Work function and density of states near the Fermi level in a set of films with (110) faces

Using CP2K 2026.2 with PBE, we calculated the work function and density of states near the Fermi level for 15 films with (110) faces. The table shows what came out. The calculations start from structures that had already been relaxed with LDA.

| crystal | crystal structure | film | work function (eV) | DOS within 0.2 eV of the Fermi level (states/eV per atom) |
|---|---|---|---|---|
| TaNbWC3(110) | I4mm | 8.8 Å | 3.812 | 0.47 |
| MnIr(110) | P4/mmm | 3.7 Å | 4.970 | 1.45 |
| Hf2Cu(110) | I4/mmm | 4.4 Å | 4.088 | 1.35 |
| TiWSi4(110) | F222 | 6.0 Å | 4.394 | 0.60 |
| TiMo(110) | C2/m | 9.8 Å | 3.680 | 1.19 |
| W2Mo(110) | Cmme | 3.8 Å | 4.179 | 1.05 |
| HfC(110) | rock salt | 4.9 Å | 3.550 | 0.46 |
| LuPtBi(110) | half-Heusler | 6.9 Å | 3.769 | 0.32 |
| MnAl2Ni(110) | P4/mmm | 3.9 Å | 4.641 | 0.74 |
| NbNiSi(110) | half-Heusler | 9.8 Å | 4.647 | 0.41 |
| MoSiGe(110) | I4mm | 11.4 Å | 4.299 | 0.50 |
| Fe2CoNi(110) | P4/mmm | 6.1 Å | 4.867 | 0.86 |
| LaAlGe(110) | I4_1md | 7.6 Å | 3.531 | 0.48 |
| NiPtSi2(110) | P4mm | 9.2 Å | 4.872 | 0.21 |
| HfTi2(110) | C2/m | 11.5 Å | 3.372 | 1.21 |

We see no clear link between the density of states near the Fermi level and the work function among these crystals. Of the crystals in the table, MnIr(110) has the highest density of states near the Fermi level, at 1.45 states/eV per atom, and NiPtSi2(110) has the lowest density of states near the Fermi level, at 0.21 states/eV per atom.